The maximum zone-centre phonon frequency without LO shift, mean nearest-neighbour distance and minimum optical phonon frequency of selected crystals that contain sodium, as calculated

Each row of the table corresponds to one of 9 crystals that contain sodium and gives its maximum zone-centre phonon frequency without LO shift, mean nearest-neighbour distance and minimum optical phonon frequency. The values were calculated with PET-OMAD-S using UPET.

| crystal | max. phonon at Γ, no LO shift (cm⁻¹) | mean nearest-neighbour distance (Å) | min. optical phonon at Γ (cm⁻¹) |
|---|---|---|---|
| Na2ZrMoO6 (R3) | 876.45 | 2.0189 | 89.31 |
| NaLiCo2O4 (Pmm2) | 639.38 | 1.9324 | -71.57 |
| NaBe2Ge2 (P4/nmm) | 545.68 | 2.4527 | 84.35 |
| NaTl2RhF6 (Fm-3m) | 533.60 | 2.2126 | 24.23 |
| KNaMg2As2 (P4mm) | 299.18 | 2.8846 | 86.82 |
| NaLaAl2As2 (Pm) | 296.78 | 2.6765 | 80.00 |
| Na2O (antifluorite) | 274.33 | 2.3992 | 237.71 |
| NaLaS2 (R-3m) | 246.28 | 2.9021 | 96.02 |
| Na2Te (antifluorite) | 152.69 | 3.1408 | 133.50 |

The mean nearest-neighbour distance is largest for Na2Te, with 3.1408 Å, and smallest for NaLiCo2O4, with 1.9324 Å. As a rule, though not without exceptions, the crystals whose maximum zone-centre phonon frequency without LO shift is higher are those whose mean nearest-neighbour distance is smaller. An example that runs the other way is KNaMg2As2, whose maximum zone-centre phonon frequency without LO shift of 299.18 cm⁻¹ is higher than the 274.33 cm⁻¹ of Na2O, while its mean nearest-neighbour distance, 2.8846 Å, is larger than the 2.3992 Å found for Na2O. Some frequencies in the phonon tables are listed as negative numbers. These represent imaginary frequencies, which indicate that the structure is not stable in this form.